Calculated band gap, density and volume per atom for crystals of space group R-3m that contain chlorine

VASP 6.6.1 calculations at the r2SCAN+D3(BJ) level provide the band gap, density and volume per atom listed here for 6 crystals of space group R-3m that contain chlorine. The mean atomic mass is not a calculated result but follows from the formula.

| crystal | band gap (eV) | mean atomic mass (u) | density (g/cm³) | volume per atom (Å³) |
|---|---|---|---|---|
| Cd2I3Cl | 2.38 | 106.8 | 5.217 | 34.0 |
| La2GeCl2 | 0.59 | 84.3 | 4.575 | 30.6 |
| LaCl | 0.00 | 87.2 | 4.439 | 32.6 |
| YCl | 0.00 | 62.2 | 3.692 | 28.0 |
| ScCl | 0.00 | 40.2 | 2.878 | 23.2 |
| MgCl2 | 6.48 | 31.7 | 2.415 | 21.8 |

No clear relation between mean atomic mass and band gap can be seen in this table.